# Crystals that contain scandium: band gap and effective electron mass

This entry holds the band gap and effective electron mass of 6 crystals that contain scandium, as calculated with PBEsol in Quantum ESPRESSO 7.5. The mean atomic masses were worked out from the formulas alone.

| crystal | mean atomic mass (u) | band gap (eV) | electron mass (mₑ) |
|---|---|---|---|
| Sc4GaInN6 (Pm) | 37.37 | 1.0 | 0.4 |
| ScAl3O6 (R-3) | 22.19 | 4.9 | 1.1 |
| Sc2Sn2Te4Se (Cm) | 101.86 | 0.4 | 0.7 |
| ScIn3N4 (Pc) | 55.68 | 0.9 | 0.2 |
| MgSc2Se4 (spinel) | 61.44 | 1.0 | 0.4 |
| ScInSiGeO7 (P1) | 33.86 | 3.3 | 0.4 |

On the whole, the mean atomic mass falls as the band gap rises: where the band gap is larger, the mean atomic mass is mostly lower. For MgSc2Se4 and ScIn3N4 the order is different: MgSc2Se4 has the larger band gap (1.0 eV versus 0.9 eV), while its mean atomic mass (61.44 u) is higher than that of ScIn3N4 (55.68 u).